Calculated density and mean nearest-neighbour distance of crystals that contain bismuth

The table lists the density and mean nearest-neighbour distance of 9 crystals that contain bismuth, calculated with SevenNet-l3i5 in SevenNet. No calculation is needed for the mean atomic mass, which is determined by the formula.

| crystal | mean atomic mass (u) | density (g/cm³) | mean nearest-neighbour distance (Å) |
|---|---|---|---|
| Li3Bi2PS6 (P-3m1) | 55 | 4.6 | 2.6616 |
| SrTiBi2O6 (R32) | 65 | 6.5 | 2.0753 |
| NbPb2BiO6 (I4/m) | 81 | 8.8 | 2.1778 |
| ZrPbBi2O6 (I-42m) | 81 | 8.3 | 2.2530 |
| Ni4BiAs3 (Pmm2) | 84 | 8.7 | 2.4597 |
| Au3Bi2PS6 (P-3m1) | 103 | 8.3 | 2.7092 |
| GaInBiP (Cm) | 106 | 6.0 | 2.5509 |
| GaIn2Bi2P (I-4m2) | 125 | 6.3 | 2.7218 |
| InBi (zinc blende) | 162 | 6.7 | 2.9699 |

Where the mean nearest-neighbour distance is larger, the mean atomic mass is usually higher too, although the relation is not strict. Li3Bi2PS6 and NbPb2BiO6 run against this trend. The mean nearest-neighbour distance of Li3Bi2PS6 is larger (2.6616 Å versus 2.1778 Å), while its mean atomic mass is lower (55 u versus 81 u).